## Calculated density and formation energy for crystals that contain lanthanum

Here we collect 17 crystals that contain lanthanum. For each, the density and formation energy were calculated with LDA, using Quantum ESPRESSO.

| crystal | structure | density (g/cm³) | formation energy (eV/atom) |
|---|---|---|---|
| LaYAl2O6 | R32 | 6.1 | −3.717 |
| LaYTa2O8 | P2 | 7.9 | −3.612 |
| La2AlGaO6 | R-3 | 7.1 | −3.392 |
| La2MnAlO6 | P4/mmm | 7.1 | −3.316 |
| La2MnRuO6 | Fm-3m | 7.8 | −2.651 |
| LaNbPb2O6 | Pmm2 | 7.5 | −2.454 |
| La4P3Te | Pm-3m | 5.8 | −1.545 |
| La3PbTe4 | Pm-3m | 7.3 | −1.270 |
| La2Pd4AsP3 | Amm2 | 8.4 | −1.044 |
| La2Pd4As3P | Amm2 | 8.7 | −0.968 |
| La2Pd3Pt3 | P-4m2 | 14.0 | −0.807 |
| LaAu | CsCl type | 11.2 | −0.733 |
| LaSn3 | Cu3Au type | 8.0 | −0.651 |
| LaSn2Pb | P4/mmm | 9.1 | −0.603 |
| LaScAl4 | F-43m | 4.2 | −0.452 |
| LaY | WC type | 6.0 | 0.042 |
| SrLa3 | Cu3Au type | 5.9 | 0.125 |

The density ranges from 4.2 g/cm³ for LaScAl4 up to 14.0 g/cm³ for La2Pd3Pt3. If we compare the density with the formation energy, no consistent pattern appears for these crystals. Averaged over the 3 crystals that contain palladium, the density is 10.4 g/cm³, compared with 7.2 g/cm³ for the remaining crystals.